**Calculated gap between filled and empty levels and change in volume per atom of zirconium-doped crystals**

The following table gives gap between filled and empty levels and change in volume per atom for 10 zirconium-doped crystals. Each value is a calculated one. The method is r2SCAN+D3(BJ)-ATM, and the program is the unnamed code.

<table>
<tr><th>crystal</th><th>crystal structure</th><th>defect</th><th>gap between filled and empty levels (eV)</th><th>change in volume (%)</th></tr>
<tr><td>Sr3Ti2O7</td><td>I4/mmm</td><td>Zr-doped, cell of 48 atoms</td><td>2.373</td><td>2.002</td></tr>
<tr><td>HfS3</td><td>P2_1/m</td><td>Zr-doped, cell of 48 atoms</td><td>1.451</td><td>0.175</td></tr>
<tr><td>ThPtSn</td><td>half-Heusler</td><td>Zr-doped, cell of 24 atoms</td><td>0.874</td><td>-2.125</td></tr>
<tr><td>ZnTe</td><td>zinc blende</td><td>Zr-doped, cell of 32 atoms</td><td>0.506</td><td>1.991</td></tr>
<tr><td>Cu2ZnSnSe4</td><td>I-4</td><td>Zr-doped, cell of 40 atoms</td><td>0.381</td><td>-0.029</td></tr>
<tr><td>YS2</td><td>C2/m</td><td>Zr-doped, cell of 24 atoms</td><td>0.019</td><td>-1.825</td></tr>
<tr><td>InAs</td><td>zinc blende</td><td>Zr-doped, cell of 54 atoms</td><td>0.000</td><td>0.519</td></tr>
<tr><td>ScTaO4</td><td>Pnc2</td><td>Zr-doped, cell of 24 atoms</td><td>0.000</td><td>0.617</td></tr>
<tr><td>Na3VO4</td><td>I-42m</td><td>Zr-doped, cell of 32 atoms</td><td>0.000</td><td>3.528</td></tr>
<tr><td>Mg2TaN3</td><td>C2/m</td><td>Zr-doped, cell of 36 atoms</td><td>0.000</td><td>1.261</td></tr>
</table>

There is no clear trend between the change in volume per atom and the gap between filled and empty levels among these crystals. Zr-doped Sr3Ti2O7 and Zr-doped ZnTe match closely in change in volume per atom (2.002 %, 1.991 %). Yet the gap between filled and empty levels of Zr-doped Sr3Ti2O7 is 2.373 eV, while that of Zr-doped ZnTe is 0.506 eV. In this table, the change in volume per atom of Zr-doped Na3VO4 is the largest, at 3.528 %. That of Zr-doped ThPtSn is the smallest, at -2.125 %.